Calculations with PET-OMAD-S in UPET 0.3.1 give the bulk modulus and elastic constant C33 of 12 crystals of space group R-3m that contain nitrogen. The table collects the results.

| crystal | bulk modulus (GPa) | C33 (GPa) |
|---|---|---|
| KN3 | 17 | 44 |
| Sr2NCl | 51 | 88 |
| Sn2NCl | 60 | 137 |
| Y6ScAlN8 | 174 | 327 |
| Hf2AgN3 | 187 | 367 |
| Zr5CN4 | 232 | 373 |
| Sc4InN5 | 197 | 379 |
| Sc4GaN5 | 193 | 401 |
| Hf5C2N3 | 249 | 428 |
| Ti4NbN5 | 280 | 429 |
| Sc4AlN5 | 209 | 437 |
| SiGe3Sn2N8 | 214 | 513 |

- At the top of the range lies Ti4NbN5, with a bulk modulus of 280 GPa. At the bottom lies KN3, with 17 GPa.
- On the whole, the bulk modulus is higher where the elastic constant C33 is higher. This is a tendency, not a law.
- Sc4GaN5 is an exception. Its elastic constant C33 is higher than that of Zr5CN4 (401 GPa against 373 GPa). Yet its bulk modulus, 193 GPa, is lower than that of Zr5CN4, 232 GPa.
- Going down the group in the series Sc4AlN5 209 GPa, Sc4GaN5 193 GPa, Sc4InN5 197 GPa, the bulk modulus changes direction along the way.